## Crystals of space group C222 that contain iridium: lattice parameter c, maximum zone-centre phonon frequency without LO shift and formation energy

Here we collect the lattice parameter c, maximum zone-centre phonon frequency without LO shift and formation energy of 6 crystals of space group C222 that contain iridium. The values come from calculations with MACE-MPA-0, run in MACE 0.3.16.

```
crystal,c (Å),"max. phonon at Γ, no LO shift (cm⁻¹)",formation energy (eV/atom)
Hf2CoIr3Si4,5.5540,509.13,-0.834
Al8NiRhIr2,8.3624,357.91,-0.626
Al8CoNiIr2,8.3142,357.06,-0.570
Al8NiAgIr2,8.4447,335.16,-0.441
Al8Cu2PtIr,8.5287,332.23,-0.473
Al8CuPtIr2,8.4435,326.48,-0.572
```

The lattice parameter c tends to follow the formation energy. When the formation energy is higher, the lattice parameter c is mostly larger. Al8CoNiIr2 and Al8NiRhIr2 break the pattern. The formation energy is -0.570 eV/atom for Al8CoNiIr2 and -0.626 eV/atom for Al8NiRhIr2. The lattice parameter c is 8.3142 Å for Al8CoNiIr2 and 8.3624 Å for Al8NiRhIr2, so that of Al8CoNiIr2 is smaller.